The effective hole mass, effective electron mass and band gap of 6 crystals that contain hafnium were calculated with PBE+D3(BJ), using GPAW 26.7.0, and are collected in the table.

```
crystal	structure	hole mass (mₑ)	electron mass (mₑ)	band gap (eV)
Hf2TiSnS8	Cm	0.646	0.529	0.329
ZrHfSe2S2	P2/m	0.471	0.402	0.298
HfSn4S10	P-3m1	1.018	0.509	1.059
HfZnAl2O6	P-3m1	1.672	1.575	1.116
ZrHfTiS6	R3	0.531	0.571	0.321
Hf5SeS9	P3m1	0.302	0.552	0.400
```

Crystals with a larger effective hole mass mostly have a larger band gap as well. ZrHfTiS6 and Hf5SeS9 go against this: ZrHfTiS6 has the larger effective hole mass (0.531 mₑ against 0.302 mₑ), yet its band gap is smaller (0.321 eV against 0.400 eV). Of all the entries, HfZnAl2O6 has the largest band gap, at 1.116 eV. The smallest is that of ZrHfSe2S2, at 0.298 eV.